Tabulated minimum direct gap, mean nearest-neighbour distance and formation energy for crystals of space group P-4m2 that contain sulfur

Collected below are the minimum direct gap, mean nearest-neighbour distance and formation energy of 12 crystals of space group P-4m2 that contain sulfur, obtained from PBEsol calculations carried out with VASP 6.6.1.

\begin{tabular}{lrrr}
\hline
crystal & minimum direct gap (eV) & mean nearest-neighbour distance (Å) & formation energy (eV/atom) \\
\hline
Zn4TeSeS2 & 1.0 & 2.39 & -0.63 \\
Pb2SeS & 0.8 & 2.86 & -0.28 \\
Zn4TeS3 & 1.1 & 2.37 & -0.67 \\
KLiH2S2 & 3.0 & 1.88 & -0.64 \\
PtSnS4 & 1.6 & 2.43 & -0.45 \\
Cd4TeS3 & 0.5 & 2.57 & -0.53 \\
ZnPbS2 & 1.5 & 2.47 & -0.46 \\
AgGaS2 & 0.6 & 2.35 & -0.49 \\
Zn3HgS4 & 1.1 & 2.35 & -0.64 \\
ZrSO & 1.5 & 2.20 & -2.09 \\
Ga3CuP2S2 & 0.7 & 2.31 & -0.50 \\
Al3CuP2S2 & 1.2 & 2.31 & -0.69 \\
\hline
\end{tabular}

The mean nearest-neighbour distance ranges from 1.88 Å for KLiH2S2 to 2.86 Å for Pb2SeS. Broadly speaking, mean nearest-neighbour distance and formation energy move together: the crystals whose mean nearest-neighbour distance is larger mostly show a higher formation energy. A comparison of Zn4TeS3 with Ga3CuP2S2 runs the other way. With 2.37 Å against 2.31 Å, the mean nearest-neighbour distance of Zn4TeS3 is larger, while its formation energy, -0.67 eV/atom against -0.50 eV/atom, is lower.